**Crystals that contain gold: mean nearest-neighbour distance and formation energy**

Calculated with SevenNet-l3i5 in SevenNet 0.13.0: mean nearest-neighbour distance and formation energy of 10 crystals that contain gold. The formula alone gives the mean atomic mass. It is not an output of the calculations.

```
crystal    structure  mean atomic mass (u)  mean nearest-neighbour distance (Å)  formation energy (eV/atom)
TbInAu2      Heusler                   167                                3.040                     -0.7217
Ga2InAu2    P6_3/mmc                   130                                2.692                     -0.2501
CuAuSn        I4/mmm                   126                                2.710                     -0.0989
Cu5AuSn6        C2/m                   102                                2.651                     -0.0370
AuHgGe8         C222                    98                                2.637                      0.1884
GaAuSeS          R3m                    94                                2.638                     -0.1313
NaAuO           Cmme                    79                                2.098                     -0.7589
LaAlAu2O4       C2/m                    78                                2.029                     -1.8776
GaAuO3          C2/c                    63                                2.011                     -0.8145
AlAuO3          C2/c                    54                                1.956                     -1.3018
```

Mean atomic mass and mean nearest-neighbour distance tend to rise together. A higher mean atomic mass usually comes with a larger mean nearest-neighbour distance. Against the trend, Ga2InAu2 has a higher mean atomic mass than CuAuSn, 130 u against 126 u, and a mean nearest-neighbour distance that is smaller, 2.692 Å against 2.710 Å.